For 13 crystals of three elements, I ran PBE+U calculations in VASP and collected the volume per atom, formation energy and net spin moment per atom in the table below. Unlike the other columns, the mean atomic mass comes from the formula, not from the calculations.

```
crystal,structure,volume per atom (Å³),formation energy (eV/atom),mean atomic mass (u),net moment per atom (μB)
K6Mn2O7,P2_1/c,19.09,-1.766,30.43,0.0
EuNi4P2,P4_2/mnm,13.46,-0.631,64.10,1.0
InFe3O6,C2/m,12.38,-1.666,37.83,0.0
MnI2O7,Cmcm,14.55,-1.049,42.07,0.3
Na6CrO5,Cmcm,12.83,-1.683,22.49,0.2
Na6Co2O5,P4_2/mnm,15.20,-1.460,25.83,0.0
Gd14Pb3P12,R3,24.34,-1.004,110.17,3.6
MnCr2O4,I4_1/amd,11.32,-2.331,31.85,0.0
Li4V5O12,P-3,10.08,-2.435,22.59,0.2
SrNi2F8,I422,14.74,-2.462,32.45,0.2
Gd5In3Cu2,Cmcm,26.33,-0.298,125.78,3.8
Li6Eu6As17,I-43m,23.70,-0.497,76.80,1.4
Gd4IrSn,F-43m,27.82,-0.583,156.66,5.0
```

The extremes of the volume per atom are Gd4IrSn at 27.82 Å³ and Li4V5O12 at 10.08 Å³. There is a tendency for the mean atomic mass to be higher where the volume per atom is larger. The trend breaks for K6Mn2O7 and EuNi4P2. Although K6Mn2O7 has the larger volume per atom of the two (19.09 Å³ and 13.46 Å³), its mean atomic mass is lower, at 30.43 u against 64.10 u. For the 3 crystals that contain gadolinium, the mean volume per atom comes to 26.16 Å³, compared with 14.73 Å³ for all other entries.